## Effective electron mass, effective hole mass and band gap for a set of crystals that contain selenium

Using CP2K 2026.2 at the rev-vdW-DF2 level, we obtained the effective electron mass, effective hole mass and band gap of 6 crystals that contain selenium, as listed below. The crystal structures used here had previously been relaxed with PBE+D3(BJ). Unlike the other columns, the mean atomic mass is obtained from the formula rather than from the calculations.

| crystal | structure | mean atomic mass (u) | electron mass (mₑ) | hole mass (mₑ) | band gap (eV) |
|---|---|---|---|---|---|
| W3MoTe4Se4 | Pmm2 | 123 | 0.6 | 1.08 | 0.7 |
| MoSe2 | R3m | 85 | 0.6 | 0.84 | 0.7 |
| ZrHfSn2Se2S6 | P3m1 | 71 | 0.5 | 0.30 | 0.4 |
| WSeS | P6_3mc | 98 | 0.5 | 0.71 | 0.8 |
| HfSe2 | CdI2 type | 112 | 0.4 | 0.37 | 0.3 |
| Ga4SeS3 | P-6m2 | 57 | 0.2 | 0.31 | 1.1 |

With few exceptions, the effective electron mass is larger where the effective hole mass is larger. One departure from this trend involves HfSe2 and ZrHfSn2Se2S6: although the effective hole mass of HfSe2 is larger (0.37 mₑ versus 0.30 mₑ), its effective electron mass, 0.4 mₑ, is smaller than that of ZrHfSn2Se2S6, 0.5 mₑ. For the 3 entries that contain sulfur, the mean effective electron mass is 0.4 mₑ, against 0.5 mₑ for the others.